### Lattice parameter a, formation energy and density of crystals of space group P-62m that contain ruthenium

We calculated the lattice parameter a, formation energy and density of 11 crystals of space group P-62m that contain ruthenium with r2SCAN in the unnamed plane-wave code, and the results are listed below.

| crystal | a (Å) | formation energy (eV/atom) | density (g/cm³) |
|---|---|---|---|
| Sc3Al3Ga2Ru | 6.634 | -0.74 | 4.79 |
| ScRuGe | 6.951 | -0.86 | 7.51 |
| ZrRuSi | 6.680 | -1.00 | 7.69 |
| Zr3VRu3Si2 | 6.609 | -0.77 | 7.82 |
| ZrVRu | 6.380 | -0.19 | 8.05 |
| TiRuGe | 6.558 | -0.68 | 8.22 |
| AlRu5 | 4.673 | -0.05 | 10.83 |
| HfRuSi | 6.628 | -0.99 | 10.98 |
| NiRu2 | 4.584 | 0.13 | 11.46 |
| CoRu2 | 4.561 | 0.20 | 11.62 |
| PtRu2 | 4.735 | 0.07 | 15.62 |

Looking down the lattice parameter a column, the largest value belongs to ScRuGe (6.951 Å) and the smallest to CoRu2 (4.561 Å). A larger lattice parameter a mostly goes with a lower formation energy in this table, although the trend is not strict. Not all crystals follow this pattern. The lattice parameter a is larger for Sc3Al3Ga2Ru (6.634 Å) than for Zr3VRu3Si2 (6.609 Å), whereas the formation energy of Sc3Al3Ga2Ru (-0.74 eV/atom) is higher than that of Zr3VRu3Si2 (-0.77 eV/atom). If we split the table, the 3 crystals that contain silicon come to a mean lattice parameter a of 6.639 Å, against 5.635 Å for all others.